For 16 crystals that contain magnesium, birefringence and band gap were calculated with r2SCAN+D3(BJ), using the unnamed code. The results are tabulated below.

| crystal | birefringence, extraordinary less ordinary index | band gap (eV) |
|---|---|---|
| MgF2 (rutile) | 0.014 | 8.14 |
| K2MgZnF6 (Fm-3m) | 0.000 | 6.61 |
| MgAl2O4 (spinel) | 0.000 | 6.29 |
| MgHfO3 (R-3) | -0.137 | 5.62 |
| La2MgGeO6 (R-3) | -0.039 | 4.89 |
| La2MgHfO6 (R-3) | -0.095 | 4.86 |
| MgS (P6_3mc) | 0.007 | 4.22 |
| La2MgTiO6 (R-3) | -0.063 | 3.71 |
| MgSnO3 (R-3) | -0.088 | 3.60 |
| MgTiZnSnO6 (R3) | -0.185 | 3.31 |
| Mg2AlAgS4 (I-42m) | -0.059 | 3.01 |
| MgTiO3 (cubic perovskite) | 0.000 | 2.52 |
| MgSe (rock salt) | 0.000 | 2.51 |
| SrMgTi2O6 (Fm-3m) | 0.000 | 2.39 |
| Mg3P2 (Pn-3m) | 0.000 | 1.39 |
| Mg3As2 (Pn-3m) | 0.000 | 1.28 |

No clear link between birefringence and band gap appears in these data. MgF2 has the highest birefringence, 0.014. MgTiZnSnO6 has the lowest, -0.185.